Net spin moment per atom and density of states near the Fermi level of films that contain manganese

For 9 films that contain manganese, net spin moment per atom and density of states near the Fermi level were computed at the PBEsol level with GPAW, as listed below.

```
crystal,crystal structure,film,net moment per atom (μB),DOS within 0.2 eV of the Fermi level (states/eV per atom)
MnCo3(001),–,"8 Å, Mn at the surface",1.8,1.296
MnFe2(10-10),P-3m1,13.6 Å,1.8,1.197
MnCo2O3(001),–,"12 Å, Mn at the surface",1.7,1.165
MnRh(110),–,"8 Å, Mn at the surface",2.0,1.036
MnInNi2(110),Heusler,4.2 Å,1.1,0.701
MnCoSi(100),Pnma,11.2 Å,1.2,0.684
MnSe2(001),–,"9 Å, Se at the surface",0.7,0.619
MnSi(001),P2_13,11.2 Å,0.7,0.593
Mn3Cd2S5(001),–,"12 Å, Cd at the surface",1.2,0.432
```

The density of states near the Fermi level ranges from 0.432 states/eV per atom for Mn3Cd2S5(001) to 1.296 states/eV per atom for MnCo3(001). Where the net spin moment per atom is larger, the density of states near the Fermi level is usually higher too. Compare Mn3Cd2S5(001) with MnSe2(001): net spin moment per atom 1.2 μB and 0.7 μB, density of states near the Fermi level 0.432 states/eV per atom and 0.619 states/eV per atom. Here the larger net spin moment per atom comes with the lower density of states near the Fermi level. Mean density of states near the Fermi level: 1.048 states/eV per atom for the 3 entries that contain cobalt, 0.763 states/eV per atom for the rest.